Using GPAW at the r2SCAN level, we have calculated the band gap and effective electron mass of 8 crystals that contain germanium. The results are collected in the table below. The mean atomic mass requires no calculation, as it is fixed by the chemical formula. The synthesisability of all these crystals cannot be assessed from such calculations, and certain of them are known only as hypothetical structures.

```
crystal,structure,band gap (eV),mean atomic mass (u),electron mass (mₑ)
HfGeO3,cubic perovskite,1.730,60,0.30
HfGeO4,R-3m,2.027,53,0.41
MgGeSeC,Pmm2,0.468,47,0.35
Na3AgGe2S6,P1,1.926,43,0.38
MgGeCS,Pmm2,0.767,35,0.38
ScGe3H3S6,R3m,1.479,35,0.70
ZrTi2GeO8,Pm,3.406,32,1.73
MgZnSiGeO6,Cc,3.864,29,0.41
```

A higher mean atomic mass is, for the most part, accompanied by a smaller effective electron mass. HfGeO4 and Na3AgGe2S6 run counter to this tendency. The mean atomic mass of HfGeO4 (53 u) exceeds that of Na3AgGe2S6 (43 u), whereas the effective electron mass of HfGeO4 (0.41 mₑ) is larger than that of Na3AgGe2S6 (0.38 mₑ). The largest effective electron mass in the table belongs to ZrTi2GeO8 (1.73 mₑ), and the smallest to HfGeO3 (0.30 mₑ).